Table: band gaps of crystals of space group R3m that contain phosphorus

We calculated band gaps for 8 crystals of space group R3m that contain phosphorus. The method was SCAN and the program was GPAW. The results are collected in the table below. A different method, PBE, was used to relax the structures first. Unlike the other columns, the mean atomic mass was not computed. It is simply read off from the formula.

| crystal | band gap (eV) | mean atomic mass (u) |
|---|---|---|
| Al2AsP | 1.72 | 40 |
| AlInP2 | 1.68 | 51 |
| AlSbP2 | 0.00 | 53 |
| Ga5AsP4 | 1.51 | 55 |
| Ga5SbP4 | 0.00 | 59 |
| Ga2AsP | 1.10 | 61 |
| ZnSnAsP | 0.00 | 72 |
| GaInSbP | 0.00 | 84 |

Compare the columns for band gap and mean atomic mass. Where the band gap is larger, the mean atomic mass is mostly lower. Ga2AsP and AlSbP2 go against this tendency. Ga2AsP has the larger band gap of the two (1.10 eV and 0.00 eV), but its mean atomic mass of 61 u is higher than that of AlSbP2, which is 53 u. For the band gap, a mean of 0.00 eV holds for the 3 crystals that contain antimony, and a mean of 1.20 eV for the others.